Using MACE with MACE-MPA-0, the volume per atom, formation energy and density were calculated for 14 crystals that contain zirconium, and the table below gives the values. The mean atomic mass in the table is not a result of the calculations but follows from the formula.

<table>
<tr><th>crystal</th><th>structure</th><th>mean atomic mass (u)</th><th>volume per atom (Å³)</th><th>formation energy (eV/atom)</th><th>density (g/cm³)</th></tr>
<tr><td>MgSc2ZrO6</td><td>P2_1/c</td><td>30.14</td><td>11.44</td><td>-3.378</td><td>4.4</td></tr>
<tr><td>ZrTi3O8</td><td>P3m1</td><td>30.23</td><td>26.46</td><td>-3.172</td><td>1.9</td></tr>
<tr><td>ZrTiGe2O8</td><td>I-4m2</td><td>34.36</td><td>11.53</td><td>-2.476</td><td>4.9</td></tr>
<tr><td>Mg2ZrHfO6</td><td>R3</td><td>41.43</td><td>11.94</td><td>-3.268</td><td>5.8</td></tr>
<tr><td>NaLaZr2O6</td><td>Cmmm</td><td>44.03</td><td>13.94</td><td>-3.244</td><td>5.2</td></tr>
<tr><td>Mg2Zr</td><td>cubic Laves</td><td>46.61</td><td>22.35</td><td>0.124</td><td>3.5</td></tr>
<tr><td>SrCaZrHfO6</td><td>I-4</td><td>49.34</td><td>13.78</td><td>-3.448</td><td>5.9</td></tr>
<tr><td>ZrHfTi2S8</td><td>Amm2</td><td>51.83</td><td>19.23</td><td>-1.118</td><td>4.5</td></tr>
<tr><td>ZrS</td><td>P4/nmm</td><td>61.64</td><td>18.12</td><td>-1.469</td><td>5.6</td></tr>
<tr><td>Zr3O</td><td>P6_322</td><td>72.42</td><td>18.29</td><td>-1.435</td><td>6.6</td></tr>
<tr><td>Zr2Hf2TaNbN6</td><td>Amm2</td><td>74.78</td><td>11.69</td><td>-1.514</td><td>10.6</td></tr>
<tr><td>ScZr3GaIn</td><td>P3m1</td><td>83.86</td><td>21.37</td><td>-0.329</td><td>6.5</td></tr>
<tr><td>Zr3Hf3C2N2</td><td>R3</td><td>86.12</td><td>14.70</td><td>-1.134</td><td>9.7</td></tr>
<tr><td>ZrHfAs4</td><td>Pmn2_1</td><td>94.90</td><td>18.97</td><td>-0.785</td><td>8.3</td></tr>
</table>

On the whole, a larger volume per atom goes with a higher formation energy in this table. ZrTi3O8 and Zr3Hf3C2N2 run against this tendency: the volume per atom of ZrTi3O8 is larger (26.46 Å³ against 14.70 Å³), yet its formation energy is lower (-3.172 eV/atom against -1.134 eV/atom). Of all the entries, ZrTi3O8 reaches the largest volume per atom and MgSc2ZrO6 the smallest volume per atom, at 26.46 Å³ and 11.44 Å³ respectively.

These calculations leave open whether each crystal can be made. Several may exist only on paper.